Listed are 13 hafnium-doped crystals with their distance to the site's neighbours and change in volume per atom, as calculated with MACE-MPA-0 in MACE.

```json
[
  {"crystal": "Zr3SiO8", "crystal structure": "P-43m", "defect": "Hf-doped, cell of 48 atoms", "mean distance to neighbours (Å)": 1.9964, "change in volume (%)": 1.56},
  {"crystal": "ZrO2", "crystal structure": "P4_2/nmc", "defect": "Hf-doped, cell of 24 atoms", "mean distance to neighbours (Å)": 2.0555, "change in volume (%)": -0.45},
  {"crystal": "Sc2SO2", "crystal structure": "P6_3/mmc", "defect": "Hf-doped, cell of 30 atoms", "mean distance to neighbours (Å)": 2.0979, "change in volume (%)": 0.40},
  {"crystal": "LuTaO4", "crystal structure": "P2/c", "defect": "Hf-doped, cell of 24 atoms", "mean distance to neighbours (Å)": 2.1033, "change in volume (%)": 1.64},
  {"crystal": "InGaZnO4", "crystal structure": "R3m", "defect": "Hf-doped, cell of 49 atoms", "mean distance to neighbours (Å)": 2.1176, "change in volume (%)": -0.01},
  {"crystal": "TaNbMo2P4", "crystal structure": "Amm2", "defect": "Hf-doped, cell of 24 atoms", "mean distance to neighbours (Å)": 2.5431, "change in volume (%)": 1.36},
  {"crystal": "CdSnS3", "crystal structure": "R32", "defect": "Hf-doped, cell of 30 atoms", "mean distance to neighbours (Å)": 2.5688, "change in volume (%)": -0.36},
  {"crystal": "ZrTiMoSi6", "crystal structure": "P2", "defect": "Hf-doped, cell of 36 atoms", "mean distance to neighbours (Å)": 2.7248, "change in volume (%)": -0.13},
  {"crystal": "ZrZn4Sb2As2", "crystal structure": "P4/mmm", "defect": "Hf-doped, cell of 36 atoms", "mean distance to neighbours (Å)": 2.8323, "change in volume (%)": -0.12},
  {"crystal": "Ta5W4Mo", "crystal structure": "P4/mmm", "defect": "Hf-doped, cell of 40 atoms", "mean distance to neighbours (Å)": 2.8408, "change in volume (%)": 0.48},
  {"crystal": "TaNbCo4", "crystal structure": "F-43m", "defect": "Hf-doped, cell of 24 atoms", "mean distance to neighbours (Å)": 2.8594, "change in volume (%)": 0.78},
  {"crystal": "Nb3Al", "crystal structure": "Pm-3n", "defect": "Hf-doped, cell of 32 atoms", "mean distance to neighbours (Å)": 3.0638, "change in volume (%)": 0.43},
  {"crystal": "SrCa5", "crystal structure": "C2/m", "defect": "Hf-doped, cell of 36 atoms", "mean distance to neighbours (Å)": 3.7228, "change in volume (%)": -3.51}
]
```

Change in volume per atom and distance to the site's neighbours are not clearly related in these crystals. Hf-doped SrCa5 has the smallest change in volume per atom (-3.51 %), and Hf-doped LuTaO4 the largest (1.64 %). The 4 crystals that contain tantalum have a mean change in volume per atom of 1.06 %, the others one of -0.24 %.